In this table you will find 7 films that contain zirconium. I computed their density of states near the Fermi level and work function with PW91, running VASP 6.6.1. I should add that the structures themselves were relaxed earlier with PBE, not with the method used for these values.

| crystal | crystal structure | film | DOS within 0.2 eV of the Fermi level (states/eV per atom) | work function (eV) |
|---|---|---|---|---|
| ZrN(110) | rock salt | 11.4 Å | 0.43 | 2.812 |
| Zr3Ti2C5(010) | C2/m | 9.2 Å | 0.18 | 4.045 |
| ZrHf2C3(10-10) | P-3m1 | 11.4 Å | 0.50 | 3.859 |
| ZrBrCl(100) | P4/nmm | 11.6 Å | 0.90 | 3.858 |
| ZrNiSi2(010) | Pmn2_1 | 17.2 Å | 0.45 | 3.325 |
| ZrTaC2(110) | P4/mmm | 4.6 Å | 0.31 | 3.113 |
| ZrHfSi2(010) | Pmc2_1 | 5.3 Å | 1.06 | 4.012 |

I find the largest work function for Zr3Ti2C5(010), at 4.045 eV, and the smallest for ZrN(110), at 2.812 eV. I can make out no clear relation between work function and density of states near the Fermi level in this table. Zr3Ti2C5(010) and ZrHfSi2(010) have nearly the same work function (4.045 eV and 4.012 eV), but their density of states near the Fermi level differs clearly: 0.18 states/eV per atom against 1.06 states/eV per atom.